**How crystals of space group R3m compare in minimum direct gaps**

For 11 crystals of space group R3m, the minimum direct gaps were calculated with HSE06 in VASP 6.6.1, and the table gathers the results. The structures themselves come from an earlier relaxation with PBEsol. Unlike the other columns, the mean atomic mass comes straight from the formula rather than from the calculations.

| crystal | minimum direct gap (eV) | mean atomic mass (u) |
|---|---|---|
| InCdSbS | 0.27 | 95.26 |
| Cd4HgSe2S3 | 1.09 | 90.44 |
| AlIn3P4 | 1.92 | 61.92 |
| Al5SbAs4 | 1.57 | 55.64 |
| ScInPN | 1.38 | 51.19 |
| AlGa3P4 | 2.70 | 45.01 |
| BaSr2TiMoO8 | 4.26 | 44.95 |
| ZrTiGe2O6 | 3.79 | 38.03 |
| ZrSi3O8 | 6.06 | 25.29 |
| Sc3PO7 | 6.94 | 25.26 |
| Si3GeO8 | 6.64 | 23.74 |

InCdSbS has the smallest minimum direct gap in the set, 0.27 eV, while that of Sc3PO7 is the largest, at 6.94 eV. In most rows, minimum direct gap and mean atomic mass pull in opposite directions: a larger minimum direct gap usually comes with a lower mean atomic mass.

The rule does not hold for every pair. AlIn3P4 has a larger minimum direct gap than ScInPN (1.92 eV against 1.38 eV), yet a higher mean atomic mass (61.92 u against 51.19 u). The 5 crystals that contain oxygen have a mean minimum direct gap of 5.54 eV, against 1.49 eV for the rest.